Calculated mean nearest-neighbour distance, minimum direct gap and density for crystals that contain fluorine

This table holds calculated mean nearest-neighbour distance, minimum direct gap and density for 12 crystals that contain fluorine. The method was optB88-vdW, run in CP2K.

| crystal | mean nearest-neighbour distance (Å) | minimum direct gap (eV) | density (g/cm³) |
|---|---|---|---|
| SF6 (Im-3m) | 1.6104 | 5.34 | 2.569 |
| Li2ClF (P3m1) | 2.0087 | 5.13 | 1.847 |
| NaLiMg2F6 (Amm2) | 2.0423 | 6.83 | 2.967 |
| HfNF (Pmn2_1) | 2.0872 | 2.80 | 8.676 |
| InF3 (R-3c) | 2.1132 | 3.90 | 4.903 |
| ZrF4 (Ccce) | 2.1182 | 5.41 | 4.594 |
| AuAsF4 (Cmmm) | 2.1349 | 0.98 | 5.749 |
| K2NaInF6 (Fm-3m) | 2.2954 | 5.35 | 3.452 |
| CaF2 (fluorite) | 2.3746 | 7.47 | 3.144 |
| YAgI2F2 (R3m) | 2.5340 | 0.69 | 4.957 |
| Sn2AsF (Pmn2_1) | 2.5416 | 0.94 | 5.118 |
| BaIF (P4/nmm) | 3.0264 | 4.48 | 5.285 |

Compare the density with the minimum direct gap. In most cases the crystal whose density is higher has the smaller minimum direct gap. HfNF and YAgI2F2 break the pattern. With 8.676 g/cm³ against 4.957 g/cm³, HfNF has the higher density. Its minimum direct gap of 2.80 eV is larger than the 0.69 eV of YAgI2F2. InF3 has a density of 4.903 g/cm³, and YAgI2F2 one of 4.957 g/cm³. That is nearly the same. Yet the minimum direct gap is 3.90 eV for InF3 and 0.69 eV for YAgI2F2. CaF2 has the largest minimum direct gap in the table, at 7.47 eV. YAgI2F2 has the smallest minimum direct gap, at 0.69 eV. Whether each crystal can be made is not shown by these calculations. Some exist only on paper.